**Crystals that contain germanium and their calculated formation energy and density**

Listed below are the calculated formation energy and density of 11 crystals that contain germanium. All values come from r2SCAN calculations carried out in VASP.

\begin{tabular}{lrrr}
\hline
crystal & structure & formation energy (eV/atom) & density (g/cm³) \\
\hline
ThGeTe & I4/mmm & -1.1411 & 8.72 \\
FeGe & NiAs type & 0.0889 & 7.84 \\
Hg2GeSnSb3P & P1 & 0.0534 & 6.70 \\
InGeSnSb3Te8 & Pm & -0.0647 & 6.31 \\
BaGe3 & R-3m & -0.2789 & 5.81 \\
Zr2Zn4SiGeN8 & P1 & -0.8694 & 5.58 \\
MgGe2SnN4 & Cm & -0.2000 & 5.32 \\
Si5Ge3PbC3 & P3m1 & 0.2563 & 5.19 \\
Si8GeSn3 & P31m & 0.1519 & 3.82 \\
Si3GeC2 & Cm & 0.1567 & 3.78 \\
GeC2N4 & Pn-3m & 0.1998 & 1.57 \\
\hline
\end{tabular}

As a general tendency, the density is lower where the formation energy is higher. One exception concerns FeGe and Zr2Zn4SiGeN8. The formation energy is higher for FeGe (0.0889 eV/atom) than for Zr2Zn4SiGeN8 (-0.8694 eV/atom), while the density of FeGe, at 7.84 g/cm³, is higher than that of Zr2Zn4SiGeN8, at 5.58 g/cm³. The tendency is also not followed by Hg2GeSnSb3P relative to BaGe3. At 0.0534 eV/atom, the formation energy of Hg2GeSnSb3P is higher than that of BaGe3 (-0.2789 eV/atom), whereas the density of Hg2GeSnSb3P, at 6.70 g/cm³, is higher than that of BaGe3, at 5.81 g/cm³. The mean density is 3.51 g/cm³ for the 3 crystals that contain carbon and 6.26 g/cm³ for the others.